## Calculated defect formation energy and gap between filled and empty levels of point defects in crystals that contain tellurium

The table covers 9 point defects in crystals that contain tellurium. Their defect formation energy and gap between filled and empty levels were obtained from calculations with r2SCAN in GPAW.

| crystal | crystal structure | defect | defect formation energy (eV) | gap between filled and empty levels (eV) |
|---|---|---|---|---|
| Al2TeSe | – | Se-on-Te antisite, sheet, cell of 36 atoms | -0.89 | 2.13 |
| Ge2TeSe | P3m1 | Ge vacancy (site 4 of 6), cell of 35 atoms | 0.20 | 0.00 |
| GeSb2Te2Se2 | – | Sb-on-Ge antisite, sheet, cell of 28 atoms | 0.41 | 0.00 |
| Ge2SnTe2Se | Cm | Te-on-Ge antisite (site 2 of 2), cell of 24 atoms | 1.27 | 0.00 |
| Zn3Te2Se | P3m1 | Se interstitial, cell of 25 atoms | 1.77 | 1.39 |
| BiSbTe3 | – | Te vacancy (next to 3 Bi and 3 Sb), sheet, cell of 19 atoms | 1.82 | 0.44 |
| GaCuTe2 | I-42d | Ga interstitial, cell of 33 atoms | 2.11 | 0.00 |
| ZnCdTeSe | Cm | Se vacancy (next to 3 Cd and 1 Zn), cell of 23 atoms | 2.96 | 0.60 |
| Be4TeSe3 | P-43m | Be interstitial, cell of 33 atoms | 4.06 | 1.03 |

Crystals that contain germanium, 3 in total, average 0.00 eV in gap between filled and empty levels. The remaining crystals average 0.93 eV. The defect formation energy does not follow the gap between filled and empty levels in any clear way. The energies refer to neutral defects and to atoms taken from or given to the pure elements.